## Table of band gap, effective hole mass, effective electron mass and mean nearest-neighbour distance for crystals of four elements

This exercise uses calculated data for 9 crystals of four elements. The table gives band gap, effective hole mass, effective electron mass and mean nearest-neighbour distance, obtained with r2SCAN in VASP.

| crystal | structure | band gap (eV) | hole mass (mₑ) | electron mass (mₑ) | mean nearest-neighbour distance (Å) |
|---|---|---|---|---|---|
| Ti2SiSnO8 | Imm2 | 2.08 | 1.700 | 1.669 | 1.86 |
| Sc3AlGa3N7 | Cm | 1.56 | 0.475 | 0.467 | 2.09 |
| ScAl2InN4 | P4/mmm | 0.83 | 0.488 | 0.329 | 2.15 |
| Sr3Zr2SnO9 | P4/mmm | 3.68 | 1.355 | 0.443 | 2.22 |
| AlGaAg2S4 | I-4 | 2.03 | 0.759 | 0.215 | 2.34 |
| CaMg2AsN | P4/mmm | 0.40 | 0.172 | 0.065 | 2.35 |
| GaCd2AgS4 | Pmn2_1 | 1.56 | 0.520 | 0.166 | 2.38 |
| HfTiPt2S8 | C2/m | 0.49 | 0.567 | 0.442 | 2.42 |
| AlGaIn6Te8 | Amm2 | 0.42 | 0.363 | 0.245 | 2.84 |

Compare any two crystals in the table. In most cases, the one with the larger band gap also has the larger effective hole mass. An example against the trend is Sc3AlGa3N7 compared with HfTiPt2S8. With 1.56 eV against 0.49 eV, Sc3AlGa3N7 has the larger band gap. Its effective hole mass, however, is smaller: 0.475 mₑ against 0.567 mₑ. The largest band gap in the table belongs to Sr3Zr2SnO9, at 3.68 eV. The smallest belongs to CaMg2AsN, at 0.40 eV.